For 8 crystals of two elements, longitudinal speed of sound and mean nearest-neighbour distance were calculated with r2SCAN, using the unnamed code. The results are tabulated below.

```
crystal,structure,longitudinal speed of sound (km/s),mean nearest-neighbour distance (Å)
MgS,wurtzite,6.53,2.4499
TaN,wurtzite,5.44,1.9615
SiGe,C2/m,6.56,2.3766
MgTe,rock salt,4.46,2.9746
LaSb,rock salt,4.02,3.2811
TaPt5,C2/m,4.42,2.7408
TcO3,ReO3 type,9.33,1.8665
TiW2,I4/mmm,4.45,2.7111
```

A larger mean nearest-neighbour distance generally goes with a lower longitudinal speed of sound, though not in every case. An exception: MgS has a larger mean nearest-neighbour distance than TaN (2.4499 Å, 1.9615 Å), while its longitudinal speed of sound of 6.53 km/s is higher than the 5.44 km/s of TaN. The largest mean nearest-neighbour distance in the table belongs to LaSb (3.2811 Å), the smallest to TcO3 (1.8665 Å).